The table lists 6 crystals of space group R-3m that contain sulfur with their Fermi velocity and lattice parameter a. Every value comes from my LDA calculations in SIESTA.

| crystal | mean Fermi velocity (×10⁵ m/s) | a (Å) |
|---|---|---|
| Hg2TeS | 6.0 | 3.9798 |
| HgSnS2 | 5.7 | 3.9574 |
| Ga2TeS | 8.8 | 3.8932 |
| Zr2SN | 5.9 | 3.3743 |
| NbS2 | 4.7 | 3.3008 |
| TaS2 | 5.5 | 3.2926 |

I see a general trend: a larger lattice parameter a usually comes with a higher Fermi velocity. One case that goes against this is Hg2TeS and Ga2TeS: Hg2TeS has the larger lattice parameter a of the two (3.9798 Å against 3.8932 Å), yet its Fermi velocity of 6.0 ×10⁵ m/s is lower than the 8.8 ×10⁵ m/s of Ga2TeS. The spread in Fermi velocity is set by Ga2TeS, at 8.8 ×10⁵ m/s, and NbS2, at 4.7 ×10⁵ m/s.